What we had here were 13 point defects in crystals that contain copper, and for each of them we calculated the distance to the site's neighbours, density of states near the Fermi level and change in volume per atom with HSE06, using the unnamed code.

```
crystal,crystal structure,defect,mean distance to neighbours (Å),DOS within 0.4 eV of the Fermi level (states/eV per atom),change in volume (%)
AlCuPt2,P4/mmm,"Ni-doped, cell of 32 atoms",2.6787,0.202,-0.30
Cu2GeSe3,Imm2,"Ga-doped, cell of 30 atoms",2.4405,0.159,-0.27
ScInCu,P6_3/mmc,"Hf-doped, cell of 36 atoms",3.0554,0.535,-0.23
YMgCu,P-62m,5.56% Lu,3.1762,0.703,-0.17
BaCu6As2,P4/mmm,12.5% Ge,2.4513,0.201,0.12
TiAl2NiCu4,Pmmm,"12.5% Ge, +1% biaxial strain in the (010) plane",2.6708,0.408,0.40
NiCuPdSn,Pmmm,12.5% Ag,2.7563,0.317,0.70
Al2Cu,I4/mcm,12.5% Ir,2.5520,0.293,0.73
CuPd2Sn,P4/mmm,25% Pb,2.8426,0.313,1.43
CuAsS,Pnma,"Cl-doped, cell of 24 atoms",2.5465,0.139,1.70
Cu2GeS3,Imm2,"In-doped, cell of 30 atoms",2.4717,0.158,1.75
Cu3Sn,P6_3/mmc,8.33% Mn,2.7650,0.214,2.24
Cu,fcc,12.5% V,2.6120,0.289,5.10
```

Looking down the density of states near the Fermi level column, YMgCu with 5.56% Lu came out on top with 0.703 states/eV per atom, while Cl-doped CuAsS was at the other end with 0.139 states/eV per atom. There was a rough trend: a larger distance to the site's neighbours tended to come with a higher density of states near the Fermi level. One exception was Ni-doped AlCuPt2 against Al2Cu with 12.5% Ir. Ni-doped AlCuPt2 had the larger distance to the site's neighbours (2.6787 Å against 2.5520 Å), yet its density of states near the Fermi level was lower, 0.202 states/eV per atom against 0.293 states/eV per atom.